### Calculated band gap, mean nearest-neighbour distance and density of states near the Fermi level of crystals of four elements

Below are calculated values of the band gap, mean nearest-neighbour distance and density of states near the Fermi level for 12 crystals of four elements. The method is LAK, and the program is VASP 6.6.1. The mean atomic mass follows directly from the formula. No calculation is needed for it.

\begin{tabular}{lrrrrr}
\hline
crystal & structure & band gap (eV) & mean atomic mass (u) & mean nearest-neighbour distance (Å) & DOS within 0.2 eV of the Fermi level (states/eV per atom) \\
\hline
InNiAu2Sn & P3m1 & 0.0 & 137.2 & 2.75 & 0.4 \\
TaWMoAs3 & R3 & 0.0 & 114.3 & 2.59 & 0.6 \\
NiPd2RuGe2 & P-4m2 & 0.0 & 86.3 & 2.46 & 0.7 \\
Hf2NbCN2 & Imm2 & 0.0 & 81.7 & 2.24 & 0.3 \\
TiTaV2Ge2 & P4mm & 0.0 & 79.3 & 2.61 & 0.4 \\
HfTi2TaSi4 & Pmmm & 0.0 & 70.9 & 2.63 & 0.5 \\
CoPd3Si3Ge & Pm & 0.0 & 66.9 & 2.41 & 0.3 \\
CrWMo2N4 & P-3m1 & 0.0 & 60.5 & 2.14 & 0.5 \\
CoNiSiGe & Pmm2 & 0.0 & 54.6 & 2.37 & 0.5 \\
Zr2NbCN2 & Imm2 & 0.0 & 52.6 & 2.26 & 0.3 \\
Ba2CoMoO6 & Fm-3m & 0.0 & 52.6 & 2.15 & 0.5 \\
Ti3NbMoN5 & I4mm & 0.0 & 40.2 & 2.14 & 0.5 \\
\hline
\end{tabular}

Crystals with a larger mean nearest-neighbour distance mostly have a higher mean atomic mass as well. There are exceptions. HfTi2TaSi4 and NiPd2RuGe2 go against this tendency. The mean nearest-neighbour distance of HfTi2TaSi4 is larger, 2.63 Å against 2.46 Å. Yet its mean atomic mass is lower, 70.9 u against 86.3 u.